For 10 crystals of space group Fm-3m, net spin moments per atom were calculated with r2SCAN, using VASP 6.6.1. The results are tabulated below. The crystal structures used here had been relaxed with PBE+U. Atomic masses were taken from the formulas. They are not calculation output.

```
crystal    mean atomic mass (u)  net moment per atom (μB)
TaFePb2O6                 74.72                       0.0
MnCd2WO6                  55.96                       0.0
Hf3MnO4F6                 54.89                       0.0
Sr2MnBiO6                 53.52                       0.0
Ba2MnCrO6                 47.76                       0.1
Cr3TlF10                  39.31                       0.6
Zr3CoO4F6                 36.47                       0.0
Rb2NaFeF6                 36.38                       0.5
K2MnAgF6                  35.50                       0.4
K3CrF6                    28.33                       0.3
```

Net spin moment per atom and mean atomic mass tend to move in opposite directions: where net spin moment per atom is larger, mean atomic mass is usually lower. Compare Cr3TlF10 and K3CrF6: net spin moment per atom is 0.6 μB and 0.3 μB, mean atomic mass is 39.31 u and 28.33 u. So Cr3TlF10 has the larger net spin moment per atom but the higher mean atomic mass. The 6 crystals that contain oxygen have a mean net spin moment per atom of 0.0 μB. The others average 0.5 μB.